**A survey of crystals that contain silicon by calculated volume per atom, transverse speed of sound, Poisson's ratio and longitudinal speed of sound**

The table below collects the calculated volume per atom, transverse speed of sound, Poisson's ratio and longitudinal speed of sound of 11 crystals that contain silicon, obtained with PET-OMat-S in UPET.

| crystal | structure | volume per atom (Å³) | transverse speed of sound (km/s) | Poisson's ratio | longitudinal speed of sound (km/s) |
|---|---|---|---|---|---|
| Pt3IrSi2Ge2 | Pm | 15.801 | 2.260 | 0.3271 | 4.5 |
| Pd5PtSi2Ge | Amm2 | 14.956 | 2.059 | 0.3723 | 4.6 |
| Ni7Si2Ge2 | P3m1 | 12.023 | 2.315 | 0.3907 | 5.5 |
| Nb3Ni3Si2GeSn | Pm | 15.864 | 2.689 | 0.3408 | 5.5 |
| Co2NiPtSi4 | Pmm2 | 12.281 | 2.725 | 0.3536 | 5.7 |
| HfCo6SiGe5 | P6mm | 13.002 | 3.279 | 0.2671 | 5.8 |
| WSiGe | I4mm | 14.521 | 3.580 | 0.2053 | 5.9 |
| Cr6InSi | Pm-3 | 12.734 | 3.484 | 0.2878 | 6.4 |
| Co2NiRuSi8 | C2/m | 13.595 | 3.051 | 0.3608 | 6.5 |
| TiMoSi3Ge | Amm2 | 14.284 | 4.301 | 0.2201 | 7.2 |
| Si4PbC5 | Cm | 11.790 | 5.283 | 0.1704 | 8.4 |

A higher transverse speed of sound is, for the most part, accompanied by a lower Poisson's ratio. One exception is Co2NiRuSi8: its transverse speed of sound is higher than that of Pt3IrSi2Ge2 (3.051 km/s against 2.260 km/s), yet its Poisson's ratio, 0.3608, is higher than that of Pt3IrSi2Ge2, 0.3271.

Between Si4PbC5 and Ni7Si2Ge2 lies the full spread in Poisson's ratio, from 0.1704 to 0.3907. Splitting the table, the 4 crystals that contain nickel average 0.3615 in Poisson's ratio, and the rest 0.2643.